Using r2SCAN+rVV10 in VASP, we computed the maximum atomic spin moments of 7 crystals of space group R-3c that contain oxygen. The table summarizes what came out. The structures used here were first relaxed with PBEsol. The tabulated values were then calculated on those fixed structures. The mean atomic mass in the table is not a calculated result. It follows directly from the formula.

```
crystal,max. spin moment of an atom (μB),mean atomic mass (u)
PrAlO3,1.843,43.2
NdGaO3,2.675,52.4
NdAlO3,2.697,43.8
Cr2O3,2.746,30.4
Fe2O3,3.043,31.9
LaFeO3,3.548,48.6
DyAlO3,4.841,47.5
```

Of the crystals listed, DyAlO3 has the largest maximum atomic spin moment (4.841 μB) and PrAlO3 has the smallest maximum atomic spin moment (1.843 μB). Comparing the mean atomic mass column with the maximum atomic spin moment column, we find no clear pattern between the two.